Listed are 9 crystals of three elements with their effective hole mass and minimum optical phonon frequency, all computed at the HSE06 level in the unnamed code.

| crystal | hole mass (mₑ) | min. optical phonon at Γ (cm⁻¹) |
|---|---|---|
| Al5InAs6 (C222) | 0.240 | 73 |
| HfCdN2 (P3m1) | 0.405 | 67 |
| SiPb2O4 (I4/mmm) | 0.742 | -102 |
| ScGaO3 (R-3c) | 1.111 | -248 |
| LuGaO3 (R-3c) | 1.121 | -142 |
| InMoO4 (Cmmm) | 1.407 | -66 |
| MgNb2O6 (C2/m) | 2.342 | -113 |
| MgAs2O6 (C2/m) | 2.591 | 42 |
| LaCuO2 (R-3m) | 3.017 | 116 |

The highest minimum optical phonon frequency belongs to LaCuO2 (116 cm⁻¹), the lowest minimum optical phonon frequency to ScGaO3 (-248 cm⁻¹). The minimum optical phonon frequency and the effective hole mass show no clear relation in this table. Negative entries in the phonon table denote imaginary frequencies. Their presence shows that the structure is not stable in this form.